**Transverse speed of sound, Poisson's ratio and minimum optical phonon frequency of crystals of space group Pmm2**

Using the unnamed code with PBEsol, the transverse speed of sound, Poisson's ratio and minimum optical phonon frequency were calculated for 11 crystals of space group Pmm2, and the results are collected in the table below.

| crystal | transverse speed of sound (km/s) | Poisson's ratio | min. optical phonon at Γ (cm⁻¹) |
|---|---|---|---|
| ZnHgSeS | 1.8 | 0.3487 | 35 |
| TaGaCd2P4 | 1.8 | 0.3859 | 36 |
| AlGa3Bi3As | 1.9 | 0.2843 | 29 |
| AgPtMo2 | 2.7 | 0.3233 | 89 |
| AlCuRh2 | 3.1 | 0.3148 | 112 |
| NiIrSi2 | 3.1 | 0.3019 | 128 |
| Mo2SiC | 3.5 | 0.3313 | 134 |
| Ta2WMoN4 | 3.7 | 0.2833 | 76 |
| RuW2MoC4 | 4.5 | 0.2331 | 166 |
| Si7Ge | 4.7 | 0.2278 | 103 |
| ZrNb3N4 | 4.8 | 0.2491 | 165 |

The Poisson's ratio ranges from 0.2278 for Si7Ge up to 0.3859 for TaGaCd2P4. The Poisson's ratio and the transverse speed of sound tend to move in opposite directions, so a higher Poisson's ratio usually comes with a lower transverse speed of sound. Mo2SiC departs from this tendency: its Poisson's ratio is higher than that of AlGa3Bi3As (0.3313 against 0.2843), yet its transverse speed of sound is higher (3.5 km/s against 1.9 km/s).